### Volume per atom and density of crystals that contain phosphorus

Values of volume per atom and density for 12 crystals that contain phosphorus. They were calculated in GPAW with PBEsol. The mean atomic mass is given for reference. It follows directly from the formula.

```
crystal,structure,volume per atom (Å³),mean atomic mass (u),density (g/cm³)
B2PN,Cm,8.5,17,3.241
Mg6SnP,Amm2,21.5,37,2.848
Si3Sn3P8,P-6,24.6,49,3.314
GaP,WC type,17.3,50,4.825
PtPN3,Amm2,15.2,54,5.873
MnRuP2,P2_1/m,12.1,54,7.472
TaNb2P3,I4/mmm,15.9,77,8.025
Ga4Sb2AsP,Pm,25.0,79,5.224
Ta3NbP4,C2,15.5,95,10.164
Au3PS3,R3c,20.5,103,8.315
YAu2P2,I4/mmm,18.2,109,9.925
Ta4As3P,C2,16.7,122,12.182
```

The volume per atom of Ga4Sb2AsP is 25.0 Å³, the largest here. The volume per atom of B2PN is 8.5 Å³, the smallest here. Sorting by volume per atom does not put the density in any clear order.

For density: take the mean atomic mass in u, divide by the volume per atom in Å³, and multiply by 1.6605. The result is in g/cm³. PtPN3 and Ta3NbP4 have nearly the same volume per atom, 15.2 Å³ and 15.5 Å³. Their density differs clearly: 5.873 g/cm³ for PtPN3, 10.164 g/cm³ for Ta3NbP4.